# Ionisation energy and band gap across films with (11-20) faces

Each row is one of 10 films with (11-20) faces, with its calculated ionisation energy and band gap. The method was PBE+D3(BJ), and the program was GPAW. The geometries come from an earlier relaxation with PBEsol.

```
crystal,crystal structure,film,ionisation energy (eV),band gap (eV)
Cd2AsCl(11-20),R3m,4.4 Å,5.5,1.862
Zn2CdSe2S(11-20),P3m1,10.1 Å,5.7,1.743
In3As2P(11-20),P3m1,4.2 Å,5.1,1.676
AlGaSbP(11-20),P3m1,4.1 Å,5.4,1.596
Ga3SbAsP(11-20),P3m1,4.1 Å,5.0,1.573
CdTe(11-20),wurtzite,13.8 Å,5.3,1.422
Ga2PN(11-20),P3m1,7.0 Å,5.3,1.162
Ge3Sn(11-20),R3m,"6.3 Å, H-capped",4.5,1.108
LiSbTe2(11-20),R-3m,8.5 Å,4.5,0.674
Al2TeC(11-20),R3m,5.4 Å,4.3,0.158
```

Crystals with a higher ionisation energy tend to have a larger band gap. Compare Ga2PN(11-20) with Ga3SbAsP(11-20). The ionisation energy is 5.3 eV for Ga2PN(11-20) and 5.0 eV for Ga3SbAsP(11-20). The band gap is 1.162 eV and 1.573 eV. So Ga2PN(11-20) has the higher ionisation energy and yet the smaller band gap.